**The density and volume per atom of crystals of space group P6/mmm from calculation**

We start with 10 crystals of space group P6/mmm. Their density and volume per atom were calculated with PBE in VASP 6.6.1, and the table shows the results. The mean atomic mass, by contrast, is not a result of the calculations. It can be found from the formula.

```
crystal   mean atomic mass (u)  density (g/cm³)  volume per atom (Å³)
BeAl                     18.00             1.96                  15.2
ZrC4                     27.85             4.44                  10.4
NbSiO4                   30.83             5.33                   9.6
Na3RuOs                  72.05             4.02                  29.7
NaRh2                    76.27             7.92                  16.0
PrIrH2                   83.79             9.54                  14.6
Ti3Pb2O2                 84.29             6.63                  21.1
Pd3PtSi                 108.48             8.72                  20.7
HgPd2                   137.81            13.11                  17.5
La                      138.91             6.23                  37.0
```

- Crystals with a higher mean atomic mass tend to have a higher density as well, although the trend is not strict.
- One exception is worth pointing out: La has a higher mean atomic mass than PrIrH2 (138.91 u against 83.79 u), but its density is lower, 6.23 g/cm³ compared with 9.54 g/cm³.
- Although the atoms of La are heavier than those of PrIrH2, La is the less dense crystal. This is because each atom occupies more space, 37.0 Å³ compared with 14.6 Å³. Density depends only on mass and volume per atom, so the larger volume more than makes up for the heavier atoms.
- At one end of the range is HgPd2, whose density is highest in the table at 13.11 g/cm³, and at the other end is BeAl, whose density is lowest, at 1.96 g/cm³.

With PBE, we expect volumes a little larger than measured and, for the same reason, densities a little too low.